The data set covers 6 crystals that contain iodine. For each crystal it gives transverse speed of sound, elastic constant C44, bulk modulus and band gap, calculated with PBEsol using Quantum ESPRESSO 7.5.

\begin{tabular}{lrrrrr}
\hline
crystal & structure & transverse speed of sound (km/s) & C44 (GPa) & bulk modulus (GPa) & band gap (eV) \\
\hline
AgI & wurtzite & 1.046 & 5.4 & 34.3 & 1.227 \\
SrI2 & fluorite & 1.342 & 3.9 & 24.9 & 2.951 \\
RbI & CsCl type & 1.353 & 5.7 & 13.8 & 3.419 \\
AgI & rock salt & 1.389 & 10.8 & 47.2 & 0.374 \\
Na3IO & Pm-3m & 2.538 & 23.0 & 32.1 & 2.081 \\
ScCu2IN2 & P-6m2 & 2.617 & 31.2 & 110.2 & 0.000 \\
\hline
\end{tabular}

Reversing the order by bulk modulus gives exactly the order by band gap. The band gap ranges from 0.000 eV for ScCu2IN2 to 3.419 eV for RbI.